Films with (0001) faces compared by density of states near the Fermi level and mean nearest-neighbour distance

Here we collect calculated density of states near the Fermi level and mean nearest-neighbour distance for 11 films with (0001) faces. The calculations used PBE and were run in SIESTA.

```json
[
  {"crystal": "Ca2LaY(0001)", "crystal structure": "–", "film": "9 Å, Ca at the surface", "DOS within 0.2 eV of the Fermi level (states/eV per atom)": 1.56, "mean nearest-neighbour distance (Å)": 3.554},
  {"crystal": "In(0001)", "crystal structure": "R-3m", "film": "22.7 Å", "DOS within 0.2 eV of the Fermi level (states/eV per atom)": 0.50, "mean nearest-neighbour distance (Å)": 3.346},
  {"crystal": "Zr3Hf(0001)", "crystal structure": "P6_3/mmc", "film": "7.6 Å", "DOS within 0.2 eV of the Fermi level (states/eV per atom)": 1.67, "mean nearest-neighbour distance (Å)": 3.098},
  {"crystal": "KLi2Bi(0001)", "crystal structure": "–", "film": "8 Å, K at the surface", "DOS within 0.2 eV of the Fermi level (states/eV per atom)": 0.08, "mean nearest-neighbour distance (Å)": 2.979},
  {"crystal": "MgTl2(0001)", "crystal structure": "–", "film": "7 Å, Tl at the surface", "DOS within 0.2 eV of the Fermi level (states/eV per atom)": 0.44, "mean nearest-neighbour distance (Å)": 2.960},
  {"crystal": "TiNb(0001)", "crystal structure": "–", "film": "9 Å, Nb at the surface", "DOS within 0.2 eV of the Fermi level (states/eV per atom)": 1.87, "mean nearest-neighbour distance (Å)": 2.913},
  {"crystal": "Mg3Au(0001)", "crystal structure": "P6_3/mmc", "film": "17.1 Å", "DOS within 0.2 eV of the Fermi level (states/eV per atom)": 0.35, "mean nearest-neighbour distance (Å)": 2.779},
  {"crystal": "Ga3Pt2(0001)", "crystal structure": "–", "film": "10 Å, Ga at the surface", "DOS within 0.2 eV of the Fermi level (states/eV per atom)": 0.25, "mean nearest-neighbour distance (Å)": 2.597},
  {"crystal": "AlGa2Pt2(0001)", "crystal structure": "–", "film": "10 Å, Al at the surface", "DOS within 0.2 eV of the Fermi level (states/eV per atom)": 0.17, "mean nearest-neighbour distance (Å)": 2.596},
  {"crystal": "Sc2Se2O(0001)", "crystal structure": "–", "film": "7 Å, Se at the surface", "DOS within 0.2 eV of the Fermi level (states/eV per atom)": 0.70, "mean nearest-neighbour distance (Å)": 2.425},
  {"crystal": "Zr3N2(0001)", "crystal structure": "R-3c", "film": "5.2 Å", "DOS within 0.2 eV of the Fermi level (states/eV per atom)": 1.07, "mean nearest-neighbour distance (Å)": 2.115}
]
```

Sorting the table by mean nearest-neighbour distance does not bring the density of states near the Fermi level into any recognizable order. With mean nearest-neighbour distances of 2.960 Å and 2.913 Å, MgTl2(0001) and TiNb(0001) are hardly different in this respect. Their densities of states near the Fermi level, 0.44 states/eV per atom and 1.87 states/eV per atom, are clearly apart.